## Surface energy, density of states near the Fermi level, work function and mean nearest-neighbour distance for films with (110) faces

Listed here are 20 films with (110) faces with their surface energy, density of states near the Fermi level, work function and mean nearest-neighbour distance. All values were calculated with r2SCAN in the unnamed code.

```
crystal	crystal structure	film	surface energy (J/m²)	DOS within 0.2 eV of the Fermi level (states/eV per atom)	work function (eV)	mean nearest-neighbour distance (Å)
BeNi(110)	CsCl type	3.7 Å	2.594	0.4	5.0	2.205
HfC(110)	rock salt	8.2 Å	3.872	0.3	3.7	2.241
ZrC(110)	rock salt	11.6 Å	3.462	0.3	3.4	2.280
AlCo(110)	CsCl type	6.0 Å	2.488	0.7	4.9	2.415
IrRuSiGe(110)	P4mm	6.2 Å	1.335	0.6	4.9	2.461
TiAlCu2(110)	P4mm	6.2 Å	1.722	0.7	4.4	2.473
Ta2Ni3(110)	P4/nmm	8.9 Å	2.406	0.6	4.8	2.484
Al3Ni2Au3(110)	P4mm	4.6 Å	0.985	0.5	4.7	2.519
MoAs2(110)	C2/m	9.1 Å	1.123	0.6	4.8	2.531
V8Au(110)	I4/mmm	6.3 Å	3.260	1.5	4.7	2.542
Ru(110)	fcc	8.0 Å	2.923	1.1	4.3	2.548
MoSiGe(110)	I4mm	9.2 Å	2.047	0.5	4.2	2.552
LiGaAu(110)	half-Heusler	14.9 Å	0.681	0.4	3.5	2.570
Pt(110)	fcc	6.9 Å	2.045	1.7	5.0	2.642
Ti4Al5Ag(110)	P4/mmm	8.0 Å	1.687	0.8	4.2	2.763
LiAg(110)	CsCl type	4.4 Å	0.662	0.3	3.3	2.771
Au(110)	fcc	5.7 Å	1.070	0.4	5.0	2.775
Ti(110)	fcc	8.6 Å	2.012	1.2	3.3	2.781
Sn(110)	fcc	8.5 Å	0.312	0.6	4.1	3.154
In(110)	bcc	13.2 Å	0.372	0.5	3.9	3.197
```

Across the table, surface energy and mean nearest-neighbour distance tend to move in opposite directions: where the surface energy is higher, the mean nearest-neighbour distance is mostly smaller. Compared with IrRuSiGe(110), Ru(110) has the higher surface energy (2.923 J/m² against 1.335 J/m²), but its mean nearest-neighbour distance, 2.548 Å, is larger than the 2.461 Å of IrRuSiGe(110). For mean nearest-neighbour distance, the extremes are In(110) with 3.197 Å and BeNi(110) with 2.205 Å.